**Computed band gap and electron affinity: films that contain oxygen**

For 11 films that contain oxygen, band gap and electron affinity were calculated with PBE+D3 in CP2K and are tabulated below. The geometries come from an earlier PBEsol relaxation.

| crystal | crystal structure | film | band gap (eV) | electron affinity (eV) |
|---|---|---|---|---|
| GeO2(100) | rutile | 6.6 Å | 2.28 | 6.14 |
| SnSiO4(110) | C222_1 | 5.1 Å | 2.64 | 5.84 |
| Cd2SnO4(010) | Pbam | 14.9 Å | 0.58 | 5.32 |
| In2O3(0001) | R-3c | 9.7 Å | 1.50 | 5.11 |
| MgZn5O6(10-10) | P31m | 14.6 Å | 1.42 | 4.87 |
| GaInO3(0001) | R-3 | 9.4 Å | 1.94 | 4.54 |
| CdSnO3(0001) | R-3 | 5.0 Å | 2.10 | 4.15 |
| Ga2O3(0001) | R-3c | 6.7 Å | 3.14 | 4.14 |
| SiGeO4(010) | Pc | 5.1 Å | 4.24 | 4.06 |
| MgSiO3(001) | C2/c | 4.9 Å | 3.32 | 2.49 |
| Al2O3(0001) | R-3c | 8.7 Å | 4.98 | 1.87 |

The largest electron affinity belongs to GeO2(100) (6.14 eV), the smallest to Al2O3(0001) (1.87 eV). Broadly, a crystal with a larger electron affinity has a smaller band gap. One case against the tendency is GeO2(100) versus MgZn5O6(10-10): electron affinity 6.14 eV against 4.87 eV, but band gap 2.28 eV against 1.42 eV, so the band gap of GeO2(100) is larger. In a further exception, the electron affinity of SnSiO4(110) is larger than that of GaInO3(0001), 5.84 eV against 4.54 eV, while its band gap is larger, 2.64 eV against 1.94 eV.